## Crystals that contain nitrogen compared by effective hole mass, maximum zone-centre phonon frequency without LO shift and static permittivity

For 8 crystals that contain nitrogen, the effective hole mass, maximum zone-centre phonon frequency without LO shift and static permittivity were calculated with r2SCAN, using the unnamed plane-wave code. The results are collected in the table that follows. The column for mean atomic mass stands apart from the others, since it is obtained from the formula alone.

| crystal | hole mass (mₑ) | mean atomic mass (u) | max. phonon at Γ, no LO shift (cm⁻¹) | static relative permittivity |
|---|---|---|---|---|
| SiCN2 (Pmn2_1) | 0.58 | 17.0 | 1188.4 | 7.81 |
| SiPN3 (Amm2) | 0.74 | 20.2 | 1150.1 | 8.57 |
| TiGeN2O (Cc) | 1.93 | 32.9 | 893.7 | 8.83 |
| ScAl3Ga2N6 (P3m1) | 0.75 | 29.1 | 830.1 | 9.68 |
| AlCdNO (Pmc2_1) | 1.07 | 42.3 | 741.4 | 9.75 |
| Li4HN (I4_1/a) | 2.57 | 7.1 | 903.8 | 10.90 |
| YScIn2N4 (R-3m) | 0.63 | 52.4 | 596.4 | 41.77 |
| YSc3GaN5 (R3m) | 0.58 | 36.4 | 657.9 | 52.39 |

Broadly speaking, maximum zone-centre phonon frequency without LO shift and mean atomic mass move in opposite directions in this table. The tendency does not hold everywhere. For SiCN2, the maximum zone-centre phonon frequency without LO shift is 1188.4 cm⁻¹, above the 903.8 cm⁻¹ of Li4HN, but the mean atomic mass of SiCN2, 17.0 u, is higher than that of Li4HN, 7.1 u. Although their maximum zone-centre phonon frequencies without LO shift are almost equal (893.7 cm⁻¹ for TiGeN2O, 903.8 cm⁻¹ for Li4HN), the two differ markedly in mean atomic mass, at 32.9 u and 7.1 u.